The table lists maximum atomic spin moment, degree of spin polarisation near the Fermi level and density of states near the Fermi level for 6 crystals of three elements, calculated with PBE in PySCF.

| crystal | max. spin moment of an atom (μB) | degree of spin polarisation (%) | DOS within 0.2 eV of the Fermi level (states/eV per atom) |
|---|---|---|---|
| Li2VSe2 (P-4m2) | 3.231 | 99.8 | 0.41 |
| TaVTe8 (P422) | 1.084 | 5.5 | 0.25 |
| CoCuAg2 (P-6m2) | 1.826 | 52.3 | 0.64 |
| Li2VTe2 (P-4m2) | 3.340 | 100.0 | 0.48 |
| Li2VS2 (P-4m2) | 3.112 | 92.8 | 0.36 |
| LaFeO3 (cubic perovskite) | 3.052 | 51.0 | 0.42 |

Li2VTe2 has the largest maximum atomic spin moment in the table, 3.340 μB. The smallest maximum atomic spin moment, 1.084 μB, belongs to TaVTe8. Where the maximum atomic spin moment is larger, the degree of spin polarisation near the Fermi level is mostly higher as well. One exception is LaFeO3 compared with CoCuAg2: its maximum atomic spin moment is larger (3.052 μB against 1.826 μB), but its degree of spin polarisation near the Fermi level is lower (51.0 % against 52.3 %).